The table below lists distance to the site's neighbours and change in volume per atom for 12 point defects in crystals that contain zinc, calculated with PBE in the unnamed code.

```
crystal      crystal structure                                         defect  mean distance to neighbours (Å)  change in volume (%)
Mg2Zn3O5                  R-3m                      Y-doped, cell of 40 atoms                           2.2299                 4.521
RbZn4As3                P4/mmm                                         25% Ga                           2.6093                 3.940
Li2ZnSeO                P4/mmm                     Mg-doped, cell of 40 atoms                           1.9935                 2.067
TaZnB4                    Pmmm                     Ge-doped, cell of 24 atoms                           2.4736                 2.015
ZnCd3Hg2Te6               P3m1                                         25% In                           2.9532                 1.521
ZnAlInSe4                  I-4                     Cl-doped, cell of 35 atoms                           2.6729                 1.191
ZnSnAs2                  P-4m2                     Au-doped, cell of 32 atoms                           2.5282                 0.572
ZnHg2Te3                    C2                     Al-doped, cell of 24 atoms                           2.6766                 0.285
ZnCdO2                    Pmm2  10% In, +1% biaxial strain in the (100) plane                           2.1151                 0.235
Zn2CdTe3                  P3m1                     Au-doped, cell of 24 atoms                           2.7455                 0.188
Zn2SnO4                 spinel                                        6.25% N                           2.0591                 0.164
MgZn2O3                 Cmc2_1                     Al-doped, cell of 24 atoms                           1.8200                -0.009
```

The largest change in volume per atom in the table belongs to Y-doped Mg2Zn3O5 (4.521 %), the smallest to Al-doped MgZn2O3 (-0.009 %). Sorted by change in volume per atom, the distance to the site's neighbours values are scattered without a clear pattern.